We report volume per atom, bulk modulus and elastic constant C44 of 7 crystals with the zinc-blende structure, all computed with rSCAN using VASP 6.6.1.

| crystal | volume per atom (Å³) | bulk modulus (GPa) | C44 (GPa) |
|---|---|---|---|
| SnC | 16.06 | 138 | 132.51 |
| SiGe | 21.42 | 85 | 76.61 |
| TiC | 13.10 | 174 | 72.30 |
| ZrC | 16.42 | 153 | 60.49 |
| GaAs | 22.71 | 75 | 51.82 |
| GaSb | 28.86 | 49 | 51.47 |
| InAs | 28.52 | 54 | 30.64 |

Volume per atom and bulk modulus tend to move in opposite directions across the table. Compared with SnC, ZrC has a larger volume per atom, 16.42 Å³ against 16.06 Å³, but a higher bulk modulus, 153 GPa against 138 GPa. Crystals that contain carbon (3 in total) average 15.19 Å³ in volume per atom, the others 25.38 Å³.